## Selected crystals that contain selenium and their calculated elastic constant C33 and Young's modulus

Calculations with Stillinger-Weber in LAMMPS provided the elastic constant C33 and Young's modulus of the 12 crystals that contain selenium collected in the following table.

| crystal | structure | C33 (GPa) | Young's modulus (GPa) |
|---|---|---|---|
| Zn3Cd5SeS7 | R3m | 132 | 99.2 |
| Zn3CdSe4 | P3m1 | 97 | 76.2 |
| Cd6Te3Se2S | P3m1 | 89 | 63.9 |
| ZnCd4Te4Se | I-4m2 | 69 | 55.9 |
| Hg6Te2SeS3 | P3m1 | 86 | 46.1 |
| Cd2Hg3Te2Se3 | R3m | 79 | 51.4 |
| Cd2Hg2Te3Se | P3m1 | 72 | 47.7 |
| Hg6Te3Se2S | P3m1 | 76 | 43.9 |
| Cd2HgSeS2 | P3m1 | 110 | 81.5 |
| Hg6Se5S | R3 | 86 | 52.5 |
| Zn5CdSe4S2 | R3 | 127 | 89.5 |
| Zn2TeSe | I-42d | 109 | 84.0 |

The Young's modulus ranges from 43.9 GPa for Hg6Te3Se2S to 99.2 GPa for Zn3Cd5SeS7. As a rule, though with some deviations, the crystals whose Young's modulus is higher are also those whose elastic constant C33 is higher. ZnCd4Te4Se and Hg6Te2SeS3 do not follow the tendency. The Young's modulus is 55.9 GPa for ZnCd4Te4Se and 46.1 GPa for Hg6Te2SeS3, so higher for ZnCd4Te4Se, while the elastic constant C33 of ZnCd4Te4Se (69 GPa) is lower than that of Hg6Te2SeS3 (86 GPa). Among the crystals in the table, 5 contain zinc. Their mean Young's modulus is 81.0 GPa, compared with 55.3 GPa for the remainder.